The volume per atom and band gap in this table rest on calculations with PBEsol in VASP and cover 10 crystals of space group Cm.

```
crystal        volume per atom (Å³)  band gap (eV)
ZrCrCN                         10.4            0.0
Fe3CoNi3                       10.7            0.0
Hf2Sn2SeS7                     23.1            0.2
Al4BSb3As2                     24.3            0.6
Cu4I3Cl                        24.3            0.8
Al3GaIn2SbAs5                  25.5            0.5
AlGa2InSbAs3                   25.6            0.0
MgZnHgSe3                      25.7            0.7
Ga4InSb5                       29.8            0.0
Al3InBi3As                     30.7            0.0
```

Knowing the volume per atom of a crystal here says little about its band gap. Al3GaIn2SbAs5 and AlGa2InSbAs3 have nearly the same volume per atom (25.5 Å³ and 25.6 Å³) but clearly different band gaps (0.5 eV and 0.0 eV).

Calculations with PBEsol tend to underestimate band gaps compared with measurement.